# Table of formation energy, volume per atom and minimum direct gap for crystals that contain mercury

This table contains calculated formation energy, volume per atom and minimum direct gap for 8 crystals that contain mercury. Method: PBEsol. Code: VASP.

```
crystal	formation energy (eV/atom)	volume per atom (Å³)	minimum direct gap (eV)
Hg3PbTe2Se2 (Cm)	-0.1532	33.1	0.4
Zn4Hg4Se3S5 (Cm)	-0.4424	23.4	0.2
ZnCd3HgSe5 (Cm)	-0.4990	27.1	0.2
TiHgCO (P3m1)	-0.5136	14.8	1.8
MgZnHg2S4 (P3m1)	-0.6153	23.1	0.2
Cs2HgSe (Heusler)	-0.7663	37.8	1.9
HgSO4 (Pmn2_1)	-1.1229	12.8	1.8
CsHgBr3 (P6_3mc)	-1.1395	34.5	1.6
```

No clear relation between volume per atom and minimum direct gap appears in this table. Mean volume per atom: 19.8 Å³ for the 3 crystals that contain sulfur, 29.5 Å³ for the rest.